Computed longitudinal speed of sound and shear modulus of crystals that contain nickel

The table lists the longitudinal speed of sound and shear modulus of 16 crystals that contain nickel, which we calculate with MACE-MPA-0 in MACE 0.3.16. The mean atomic mass does not come from the calculations but follows from the formula.

\begin{tabular}{lrrr}
\hline
crystal & longitudinal speed of sound (km/s) & mean atomic mass (u) & shear modulus (GPa) \\
\hline
LuNiBi (half-Heusler) & 3.8 & 147.55 & 49.2 \\
NiPtGe (Pmmn) & 4.4 & 108.80 & 50.0 \\
CoNi3PtGe (P3m1) & 4.8 & 83.79 & 45.0 \\
NiPdGe (Amm2) & 4.7 & 79.25 & 42.4 \\
CdCoNiGe (P4mm) & 4.6 & 75.67 & 49.0 \\
NiCu4Sn (C2) & 4.5 & 71.93 & 39.7 \\
TaNbV2Ni12 (Fmm2) & 5.8 & 67.50 & 85.2 \\
FeNi2Mo (Pmmm) & 5.8 & 67.30 & 86.0 \\
Al3NiCuPt (P3m1) & 5.0 & 66.38 & 34.2 \\
Fe2Co3Ni2Pd (Pmm2) & 5.8 & 64.04 & 85.5 \\
VCrNi8 (P4/m) & 6.2 & 57.25 & 92.8 \\
Zr2TiNiSi4 (Pm) & 5.8 & 50.17 & 38.1 \\
Ti3Ni3Si2Ge (P-62m) & 6.3 & 49.83 & 71.5 \\
VCoNiSi6 (I4mm) & 7.0 & 37.45 & 56.2 \\
TiNi2O4 (spinel) & 7.2 & 32.75 & 73.2 \\
Li6NiCl8 (Fm-3m) & 4.9 & 25.60 & 17.9 \\
\hline
\end{tabular}

A higher mean atomic mass tends to go with a lower longitudinal speed of sound in this set. VCrNi8 and Li6NiCl8 run against this tendency: VCrNi8 has the higher mean atomic mass of the two (57.25 u against 25.60 u), yet its longitudinal speed of sound, 6.2 km/s, is higher than that of Li6NiCl8, 4.9 km/s. CoNi3PtGe and NiCu4Sn likewise break the pattern. CoNi3PtGe shows the higher mean atomic mass, 83.79 u compared with 71.93 u, but its longitudinal speed of sound is higher, at 4.8 km/s compared with 4.5 km/s for NiCu4Sn.